### Table of elastic constant C44, effective hole mass, band gap and effective electron mass for crystals of space group P3m1

The data cover 13 crystals of space group P3m1. For each one the table gives the elastic constant C44, effective hole mass, band gap and effective electron mass. We calculated them with LDA, using SIESTA.

<table>
<tr><th>crystal</th><th>C44 (GPa)</th><th>hole mass (mₑ)</th><th>band gap (eV)</th><th>electron mass (mₑ)</th></tr>
<tr><td>Mg2BrCl3</td><td>7.8</td><td>0.8</td><td>4.60</td><td>0.33</td></tr>
<tr><td>Li4I3Cl</td><td>8.0</td><td>0.8</td><td>4.23</td><td>0.36</td></tr>
<tr><td>Be2PI</td><td>10.9</td><td>0.5</td><td>1.36</td><td>0.70</td></tr>
<tr><td>AlSiPS</td><td>8.3</td><td>0.4</td><td>0.63</td><td>0.45</td></tr>
<tr><td>Mg2PI</td><td>3.3</td><td>0.4</td><td>1.19</td><td>0.19</td></tr>
<tr><td>Mg2Cd2TeSe3</td><td>12.2</td><td>0.4</td><td>0.96</td><td>0.11</td></tr>
<tr><td>BeCd2Se3</td><td>15.2</td><td>0.2</td><td>1.00</td><td>0.10</td></tr>
<tr><td>Zn2TeSe</td><td>19.3</td><td>0.2</td><td>0.53</td><td>0.08</td></tr>
<tr><td>ZnCdHgS3</td><td>11.8</td><td>0.2</td><td>0.62</td><td>0.08</td></tr>
<tr><td>MgHg2S3</td><td>13.4</td><td>0.1</td><td>0.35</td><td>0.05</td></tr>
<tr><td>Al2GaSb2As</td><td>29.8</td><td>0.1</td><td>0.48</td><td>0.12</td></tr>
<tr><td>MgCdHgSe3</td><td>11.1</td><td>0.1</td><td>0.31</td><td>0.04</td></tr>
<tr><td>ZnCdHgTe3</td><td>14.5</td><td>0.1</td><td>0.37</td><td>0.03</td></tr>
</table>

Al2GaSb2As has the highest elastic constant C44 in the table, 29.8 GPa. Mg2PI has the lowest elastic constant C44, 3.3 GPa. In most cases, the effective hole mass is smaller where the elastic constant C44 is higher. This is a tendency, not a rule. Compare BeCd2Se3 and MgCdHgSe3. BeCd2Se3 has the higher elastic constant C44, 15.2 GPa against 11.1 GPa. But its effective hole mass is larger, 0.2 mₑ against 0.1 mₑ. Zn2TeSe and MgHg2S3 also break the trend. Elastic constant C44: 19.3 GPa for Zn2TeSe, 13.4 GPa for MgHg2S3. Effective hole mass: 0.2 mₑ for Zn2TeSe, 0.1 mₑ for MgHg2S3. So Zn2TeSe has the higher elastic constant C44 but the larger effective hole mass. For the 3 crystals that contain iodine, the elastic constant C44 averages 7.4 GPa. For the remaining crystals it averages 14.3 GPa. A similar elastic constant C44 does not mean a similar effective hole mass. Be2PI and MgCdHgSe3 have 10.9 GPa and 11.1 GPa, but 0.5 mₑ and 0.1 mₑ.

Measured band gaps are usually larger than those calculated with LDA.